### Point defects in crystals that contain gallium: computed gap between filled and empty levels, defect formation energy and maximum atomic spin moment

Using VASP 6.6.1 at the PBE level, we obtain the gap between filled and empty levels, defect formation energy and maximum atomic spin moment of 6 point defects in crystals that contain gallium, listed in the table.

```
crystal	crystal structure	defect	gap between filled and empty levels (eV)	defect formation energy (eV)	max. spin moment of an atom (μB)
AlGa2N3	P3m1	Al vacancy, cell of 23 atoms	0.26	8.4	0.488
AlGa5N6	Cm	Ga vacancy (site 1 of 5), cell of 23 atoms	0.06	6.9	0.484
AlGa4InN6	P3m1	Ga interstitial, cell of 37 atoms	0.05	5.4	0.176
Al4GaAs5	Imm2	Al vacancy (site 1 of 2), cell of 29 atoms	0.00	3.9	0.120
AlGaCu2O4	P-3m1	Cu-on-Ga antisite, cell of 32 atoms	0.00	3.3	0.764
Ga2CdTe4	I-4	Ga vacancy (site 2 of 2), cell of 34 atoms	0.00	2.3	0.112
```

Averaging over the 3 crystals that contain nitrogen, we obtain a gap between filled and empty levels of 0.12 eV. The remaining crystals average 0.00 eV. In most cases a larger gap between filled and empty levels comes with a higher defect formation energy.

The defects are neutral, and their energies refer to atoms exchanged with the pure elements.